Computed mean nearest-neighbour distance and density for crystals that contain silicon

The table below holds the mean nearest-neighbour distance and density of 9 crystals that contain silicon, obtained from PET-OMat-S calculations performed in UPET. The mean atomic mass requires no calculation, as the formula determines it.

| crystal | structure | mean nearest-neighbour distance (Å) | density (g/cm³) | mean atomic mass (u) |
|---|---|---|---|---|
| SiO2 | I-42d | 1.63 | 2.1 | 20.03 |
| Si5GeC4 | Imm2 | 1.95 | 3.6 | 26.11 |
| FeSi | zinc blende | 2.23 | 4.1 | 41.97 |
| CoNiPdSi6 | Imm2 | 2.35 | 5.2 | 43.62 |
| CoSiGe | P4/nmm | 2.37 | 6.3 | 53.22 |
| DyCo2Si2 | I4/mmm | 2.42 | 7.6 | 67.31 |
| RuSi | WC type | 2.47 | 7.9 | 64.58 |
| TaVSi4 | P2 | 2.52 | 6.9 | 57.37 |
| TiTa2NbSi8 | C222 | 2.55 | 6.9 | 60.61 |

With 2.55 Å, TiTa2NbSi8 shows the largest mean nearest-neighbour distance. SiO2 shows the smallest, with 1.63 Å. Crystals with a higher density tend to have a larger mean nearest-neighbour distance as well. RuSi departs from this trend: its density of 7.9 g/cm³ exceeds the 6.9 g/cm³ of TiTa2NbSi8, yet its mean nearest-neighbour distance of 2.47 Å is smaller than the 2.55 Å of TiTa2NbSi8.